Calculated minimum direct gaps of crystals that contain silver

For 12 crystals that contain silver, the table gives minimum direct gaps as calculated with r2SCAN+rVV10 in VASP 6.6.1. These calculations use structures previously relaxed with PBE+D3(BJ). The mean atomic mass needs no calculation beyond the formula.

```
crystal  structure  mean atomic mass (u)  minimum direct gap (eV)
Ag3AuI4       P3m1                 128.5                     1.31
AgAuIBr       P3m1                 127.9                     0.51
InAgI4        P2/m                 121.7                     1.14
AgI         P4/nmm                 117.4                     1.60
AgAuICl       Pmm2                 116.8                     0.41
Ag4I3Cl       P3m1                 106.0                     1.42
AgSbBr4       P3m1                  91.5                     1.23
AgBiO2        P4mm                  87.2                     0.66
LuAgPF         R3m                  83.2                     0.92
AgSbO2        P4mm                  65.4                     1.31
AgIO4        I-42m                  49.8                     1.00
AgPH2O2       C2/m                  28.8                     2.97
```

In this table, minimum direct gap and mean atomic mass show no clear relation. At 2.97 eV, the minimum direct gap of AgPH2O2 is the largest in the table. At 0.41 eV, that of AgAuICl is the smallest. For the 3 crystals that contain gold, the mean minimum direct gap is 0.74 eV. For the rest it is 1.36 eV.

Whether each of these crystals can actually be made is not shown by such calculations, and some are known only on paper.